All values in the table were calculated with LDA using CP2K 2026.2. They cover the mean nearest-neighbour distance, minimum direct gap and density of 7 crystals that contain tellurium.

| crystal | mean nearest-neighbour distance (Å) | minimum direct gap (eV) | density (g/cm³) |
|---|---|---|---|
| MgCdTeSe (P3m1) | 2.631 | 0.7 | 4.750 |
| Mg2Zn2Te3Se (Fmm2) | 2.551 | 1.4 | 4.686 |
| ScSbTe2Se (P2_1/m) | 2.751 | 0.7 | 5.851 |
| MgCdHgTe3 (P3m1) | 2.789 | 0.4 | 5.944 |
| Ga2TeS2 (I4_1md) | 2.330 | 2.0 | 4.520 |
| Zn2CdTe3 (P3m1) | 2.637 | 0.9 | 5.906 |
| Bi3Te2Se (P3m1) | 3.015 | 0.2 | 8.476 |

The largest minimum direct gap belongs to Ga2TeS2 and the smallest minimum direct gap to Bi3Te2Se. Minimum direct gap and mean nearest-neighbour distance mostly move in opposite directions in this set. Zn2CdTe3 has a larger minimum direct gap than MgCdTeSe, 0.9 eV against 0.7 eV, but a larger mean nearest-neighbour distance, 2.637 Å against 2.631 Å. This runs against the trend.